**Crystals of three elements: density and volume per atom**

For 8 crystals of three elements, the density and volume per atom were calculated with rigid-ion Morse using LAMMPS, and the results are given below. The mean atomic mass in the table is not a calculated result but follows directly from the formula.

```
crystal           mean atomic mass (u)  density (g/cm³)  volume per atom (Å³)
Li2ZnO2 (P-3m1)                     22              4.3                   8.5
Mg5ZnO6 (P2/m)                      24              4.1                   9.4
ScAlO3 (R3m)                        24              3.9                  10.3
Zr2TiO6 (I4/mmm)                    36              5.6                  10.7
CaZnO2 (R-3m)                       34              5.1                  11.3
ZrTiO4 (P2_1/c)                     34              4.8                  11.6
Sr3CaO4 (Pm-3m)                     46              4.7                  16.2
SiGeO4 (Pmma)                       27              2.4                  18.9
```

The volume per atom ranges from 8.5 Å³ for Li2ZnO2 to 18.9 Å³ for SiGeO4. As a tendency, the mean atomic mass increases with the volume per atom, so crystals with a larger volume per atom mostly show a higher mean atomic mass.

SiGeO4 and Zr2TiO6 break the pattern. The volume per atom is 18.9 Å³ for SiGeO4 and 10.7 Å³ for Zr2TiO6, yet the mean atomic mass of SiGeO4, 27 u, is lower than the 36 u of Zr2TiO6. For the 3 crystals that contain zinc, the mean volume per atom comes to 9.7 Å³. The remaining crystals have a mean of 13.5 Å³.